Crystals that contain oxygen: mean nearest-neighbour distance, density and band gap

Each row is one of 8 crystals that contain oxygen. The columns give the mean nearest-neighbour distance, density and band gap. These are calculated values, obtained with PBE+U in SIESTA.

| crystal | mean nearest-neighbour distance (Å) | density (g/cm³) | band gap (eV) |
|---|---|---|---|
| Nb2O5 (C2/m) | 1.87 | 4.396 | 2.058 |
| YCuO2 (R-3m) | 1.97 | 4.851 | 2.692 |
| ZrHf3O8 (C222) | 2.07 | 7.256 | 4.127 |
| HfTi3O8 (Cmmm) | 2.00 | 5.456 | 2.217 |
| GeO2 (P3_121) | 1.79 | 4.154 | 2.926 |
| Sr2HfTiO6 (Fm-3m) | 2.17 | 6.210 | 2.719 |
| Ba2ZrTiO6 (Amm2) | 2.17 | 5.878 | 2.610 |
| TiSnPb2O6 (P4mm) | 2.08 | 8.023 | 1.922 |

Knowing the density of a crystal here does not help predict its band gap. The 4 crystals that contain titanium have a mean band gap of 2.367 eV. The others have a mean of 2.951 eV. ZrHf3O8 has the largest band gap in the table, 4.127 eV. TiSnPb2O6 has the smallest band gap, 1.922 eV.